**Point defects in crystals that contain mercury, with calculated gap between filled and empty levels and outward shift of the neighbours**

Calculations with PBE in the unnamed code gave the gap between filled and empty levels and outward shift of the neighbours shown here. The table contains 9 point defects in crystals that contain mercury.

```
crystal        crystal structure                                                       defect  gap between filled and empty levels (eV)  mean outward shift of neighbours (Å)
Cd2Hg2SeS3                   R3m                                 Se vacancy, cell of 31 atoms                                       0.5                                 -0.25
Cd5Hg2Te6Se                 Imm2                          Cd-on-Hg antisite, cell of 28 atoms                                       0.1                                 -0.01
Hg2TeSe                    P-4m2                          Hg-on-Se antisite, cell of 32 atoms                                       0.0                                  0.31
Cd2Hg2Te3Se                  R3m  Te-on-Hg antisite (next to 3 Se and 1 Te), cell of 32 atoms                                       0.0                                  0.08
CdHgS2                        Cm                   Hg vacancy (site 2 of 3), cell of 35 atoms                                       0.0                                 -0.11
ZnHg2TeS2                   Imm2                          Te-on-Zn antisite, cell of 30 atoms                                       0.0                                  0.52
Zn3Hg3Te2Se3S               P31m                          Hg-on-Zn antisite, cell of 36 atoms                                       0.0                                  0.17
Hg3AsSe3SI                P6_3mc                                  I vacancy, cell of 35 atoms                                       0.0                                  0.24
Cd3Hg2Se2S3                  R3m                  Se vacancy (next to 4 Cd), cell of 39 atoms                                       0.2                                 -0.28
```

Crystals with a larger outward shift of the neighbours mostly have a smaller gap between filled and empty levels. This is a tendency, and exceptions occur. The Se vacancy in Cd2Hg2SeS3 and the Se vacancy in Cd3Hg2Se2S3 go against this tendency. The Se vacancy in Cd2Hg2SeS3 has the larger outward shift of the neighbours of the two (-0.25 Å against -0.28 Å). Yet its gap between filled and empty levels is larger (0.5 eV against 0.2 eV). Among the crystals, 5 contain cadmium. Their mean outward shift of the neighbours is -0.11 Å, against 0.31 Å for the rest. Among these crystals, the outward shift of the neighbours is largest for the Te-on-Zn antisite in ZnHg2TeS2 (0.52 Å). It is smallest for the Se vacancy in Cd3Hg2Se2S3 (-0.28 Å).